This table covers 19 crystals of two elements. The density of states near the Fermi level, formation energy and mean nearest-neighbour distance shown for each were calculated with PBE, with CP2K as the code.

```
crystal	structure	DOS within 0.2 eV of the Fermi level (states/eV per atom)	formation energy (eV/atom)	mean nearest-neighbour distance (Å)
ZrHf	CsCl type	1.8	0.136	3.0847
YSc	R-3m	1.7	0.075	3.4066
Pd3Ir	Cu3Au type	1.5	0.159	2.7742
Al3W	I4/mmm	0.7	-0.084	2.7125
CoGe2	CdI2 type	0.6	0.098	2.4311
CaPt5	P6/mmm	0.6	-0.500	2.7726
InBi	CsCl type	0.6	0.059	3.3894
TiAl3	Cu3Au type	0.6	-0.385	2.8135
NbMo3	Cmmm	0.5	-0.060	2.7283
SnSb	rock salt	0.5	0.017	3.1128
Ti2N	I4_1/amd	0.4	-1.351	2.0530
TaC	P6_3/mmc	0.4	-0.527	2.1333
Al4Te3	R-3m	0.4	-0.120	2.9026
CrC	WC type	0.3	-0.050	2.0386
NbSi2	Fddd	0.3	-0.529	2.5626
Pd2Ge	P-62m	0.2	-0.473	2.5656
Ge7C	Amm2	0.1	0.334	2.2751
Ge3C	P-4m2	0.1	0.549	2.2019
Ge9Pb	R3m	0.1	0.078	2.5293
```

For this set of crystals, knowing the mean nearest-neighbour distance tells us little about the formation energy. Of all the crystals listed, Ge3C has the highest formation energy at 0.549 eV/atom, while Ti2N has the lowest at -1.351 eV/atom.